Calculations with MACE-MPA-0 in MACE were carried out for 9 crystals that contain hydrogen. The resulting formation energy and density are summarized in the table.

| crystal | formation energy (eV/atom) | density (g/cm³) |
|---|---|---|
| AlH3O3 (P2_12_12_1) | -1.91 | 2.7 |
| Sr2H3NO6 (P-62m) | -1.73 | 3.4 |
| BaH2 (Pnma) | -0.56 | 4.2 |
| CuAgH2O2 (P-4m2) | -0.52 | 5.4 |
| CaGaSnH (P3m1) | -0.41 | 4.7 |
| TiFeH2 (Pmma) | -0.31 | 5.7 |
| KLuZnH6 (P3m1) | -0.19 | 5.2 |
| BaInCuH6 (F-43m) | -0.10 | 4.5 |
| GaSnPbH (P3m1) | 0.14 | 7.6 |

The density is highest for GaSnPbH (7.6 g/cm³) and lowest for AlH3O3 (2.7 g/cm³). Crystals with a higher formation energy tend to have a higher density as well. Counter to the trend, BaInCuH6 shows a density of 4.5 g/cm³, which is lower than the 5.4 g/cm³ found for CuAgH2O2, even though BaInCuH6 has the higher formation energy (-0.10 eV/atom against -0.52 eV/atom). A mean density of 3.8 g/cm³ is obtained for the 3 crystals that contain oxygen, and one of 5.3 g/cm³ for the rest.